# Calculated maximum atomic spin moments of crystals that contain ruthenium

We calculated the maximum atomic spin moments of 10 crystals that contain ruthenium with PBEsol, using FLEUR, and collect the results in the table below. Prior to these calculations, the crystal structures were relaxed with PBE. Unlike the other columns, the mean atomic mass does not result from the calculations and is obtained from the formula alone.

```
crystal             structure  max. spin moment of an atom (μB)  mean atomic mass (u)
CaCu3Ru4O12              Im-3                             0.000                  41.3
RuMo                CsCl type                             0.169                  98.5
Hf2RuSiN4                Pmmm                             0.320                  67.8
Ru4SiGe                 P-6m2                             0.482                  84.2
La2AlRuO6                 R-3                             0.622                  50.2
AlRuBi2O6                  R3                             0.664                  64.2
BaRuO3       cubic perovskite                             1.182                  57.3
Li4IrRuO6                  C2                             1.483                  34.8
CoRh7Ru6                 P3m1                             1.537                  99.0
Sr2LaRuO6                 R-3                             1.780                  51.1
```

The mean atomic mass does not follow the maximum atomic spin moment in any clear way across the table.